Current results on Fermi velocity, c-axis Drude plasma energy and elastic constant C44 for crystals that contain gold

This report covers 8 crystals that contain gold. For each of them I calculated the Fermi velocity, c-axis Drude plasma energy and elastic constant C44 with PBEsol in VASP 6.6.1, and the table gives the values.

| crystal | structure | mean Fermi velocity (×10⁵ m/s) | c-axis Drude plasma energy (eV) | C44 (GPa) |
|---|---|---|---|---|
| InAgAu2 | I-4m2 | 10.9 | 6.810 | 34.0 |
| InCuAu2 | I4/mmm | 13.2 | 9.202 | 41.0 |
| InCuAu2 | P4/mmm | 11.9 | 8.672 | 45.8 |
| InAuPdSb | P3m1 | 8.5 | 5.052 | 47.6 |
| AlAu2 | I4/mmm | 11.5 | 6.407 | 49.6 |
| InCu2Au | P-3m1 | 9.2 | 6.920 | 49.6 |
| Hf2Au | I4/mmm | 5.0 | 3.543 | 83.3 |
| InAuPd2 | P4/mmm | 6.4 | 4.540 | 85.0 |

I see a general tendency for a higher elastic constant C44 to go with a lower Fermi velocity. I note an exception in InCuAu2 (P4/mmm) compared with InAgAu2: its elastic constant C44 is higher (45.8 GPa versus 34.0 GPa), while its Fermi velocity is higher (11.9 ×10⁵ m/s versus 10.9 ×10⁵ m/s).